This table gathers calculated values of the elastic constant C11, transverse speed of sound and Fermi velocity for 13 crystals that contain indium. All of them come from HSE06 calculations run in the unnamed code.

```
crystal      structure  C11 (GPa)  transverse speed of sound (km/s)  mean Fermi velocity (×10⁵ m/s)
InAuSn    half-Heusler      94.07                              1.37                          12.537
InCuSn    half-Heusler     100.53                              1.81                          13.165
In2Pd     antifluorite     119.78                              1.77                          13.574
InNiAuSn          P3m1     129.25                              1.77                           9.812
In2Rh     antifluorite     148.70                              1.91                          10.548
In2Ni           P4/mmm     153.85                              2.21                           9.161
InNiSn    half-Heusler     159.96                              2.32                          12.290
In2Co           P4/mmm     184.73                              2.43                           7.978
In2Rh           P4/mmm     193.12                              2.35                           9.074
InNi3           I4/mmm     228.27                              2.36                           4.907
Ta3In           P4/mmm     260.97                              2.43                           4.850
V2In            I4/mmm     265.58                              3.55                           5.468
InMo3           P4/mmm     269.91                              3.00                           4.223
```

Looking at the transverse speed of sound column, V2In stands at the top with 3.55 km/s, whereas InAuSn, at 1.37 km/s, has the lowest transverse speed of sound of the table. For most pairs of crystals in the table, the one whose elastic constant C11 is higher also has the higher transverse speed of sound. A counterexample appears with InNiAuSn and InCuSn: with 129.25 GPa against 100.53 GPa, InNiAuSn has the higher elastic constant C11, and still its transverse speed of sound is lower, at 1.77 km/s compared with 1.81 km/s. A mean transverse speed of sound of 1.82 km/s is found for the 4 crystals that contain tin, and one of 2.45 km/s for the remaining crystals. With elastic constant C11 values of 260.97 GPa and 265.58 GPa, Ta3In and V2In are close in this respect, but their transverse speed of sound values of 2.43 km/s and 3.55 km/s set them clearly apart.